Volume per atom, minimum optical phonon frequency and maximum zone-centre phonon frequency without LO shift of crystals that contain germanium

In this experiment 15 crystals that contain germanium were calculated with SevenNet-0 in SevenNet 0.13.0, and their volume per atom, minimum optical phonon frequency and maximum zone-centre phonon frequency without LO shift are set out below. Only the mean atomic mass is not a computed value. It is given by the formula of each crystal.

| crystal | structure | volume per atom (Å³) | mean atomic mass (u) | min. optical phonon at Γ (cm⁻¹) | max. phonon at Γ, no LO shift (cm⁻¹) |
|---|---|---|---|---|---|
| Ge3Sb2Te3Se3 | C2/m | 28.810 | 98.28 | −119.01 | 181.8 |
| K2GeSnO4 | C2 | 17.765 | 41.69 | 49.99 | 653.0 |
| PdPtSiGe | Pm | 15.998 | 100.55 | 21.81 | 326.7 |
| Hf3Co3Si2Ge | P-62m | 14.767 | 93.45 | 89.43 | 324.9 |
| TiNiSi2Ge2 | F222 | 14.502 | 51.33 | −32.95 | 273.2 |
| Si5Ge2C5 | Cm | 14.479 | 28.81 | −57.52 | 1236.6 |
| Ni4Pt4Si7Ge | Pm | 14.036 | 80.27 | 51.15 | 362.7 |
| Zr3Ge3N8 | R3 | 14.025 | 43.12 | 84.71 | 757.7 |
| NiRuGe2 | P4/mmm | 13.897 | 76.26 | −59.56 | 188.5 |
| Sc2SiGeO7 | Cm | 12.336 | 27.51 | 91.30 | 1039.8 |
| HfGe3F10 | Pmmm | 12.331 | 41.88 | −278.33 | 511.5 |
| FeNiSiGe | P2_1 | 11.931 | 53.81 | 97.24 | 374.9 |
| Co3NiSiGe | P3m1 | 11.122 | 56.03 | 99.12 | 339.8 |
| GeO2 | P4_2/mnm | 9.748 | 34.88 | 160.03 | 775.7 |
| SiGeO4 | Cmmm | 8.865 | 27.45 | 200.88 | 867.6 |

On the whole, the mean atomic mass is lower where the maximum zone-centre phonon frequency without LO shift is higher. An exception is Ni4Pt4Si7Ge: its maximum zone-centre phonon frequency without LO shift is higher than that of TiNiSi2Ge2 (362.7 cm⁻¹ against 273.2 cm⁻¹), yet its mean atomic mass is higher (80.27 u against 51.33 u). PdPtSiGe and NiRuGe2 likewise depart from the tendency. With 326.7 cm⁻¹ against 188.5 cm⁻¹, PdPtSiGe has the higher maximum zone-centre phonon frequency without LO shift, but its mean atomic mass (100.55 u) is higher than that of NiRuGe2 (76.26 u). Dividing the table by whether the crystals contain oxygen gives a mean maximum zone-centre phonon frequency without LO shift of 834.0 cm⁻¹ for the 4 that do and 443.5 cm⁻¹ for those that do not.

By convention, imaginary phonon frequencies are entered in the table as negative numbers, and their presence shows that the structure is not stable as modelled.